Here we collect the formation energy and band gap of 8 crystals that contain sulfur. Every value was calculated with PBE, using Quantum ESPRESSO.

| crystal | formation energy (eV/atom) | band gap (eV) |
|---|---|---|
| ZnHg5S6 (Pm) | −0.2511 | 0.0 |
| MgZn4Cd3Se3S5 (Cm) | −0.7650 | 1.2 |
| Zn4TeSeS2 (R3m) | −0.6472 | 0.2 |
| SrPbS2O6 (Pm) | −1.7078 | 3.6 |
| Zn2Hg2SeS3 (P3m1) | −0.4168 | 0.1 |
| Zn2CdS3 (Cmc2_1) | −0.7525 | 1.7 |
| Cu2ZnSnS4 (I-42m) | −0.4603 | 0.0 |
| ZnPbS2 (R-3m) | −0.4728 | 0.2 |

Looking down the formation energy column, the largest value belongs to ZnHg5S6 (−0.2511 eV/atom) and the smallest to SrPbS2O6 (−1.7078 eV/atom). If you sort the crystals by formation energy, the band gap generally falls as you go, if not at every single step. Not every crystal fits, though. Zn2Hg2SeS3 has a higher formation energy than Cu2ZnSnS4 (−0.4168 eV/atom against −0.4603 eV/atom), yet a larger band gap (0.1 eV against 0.0 eV).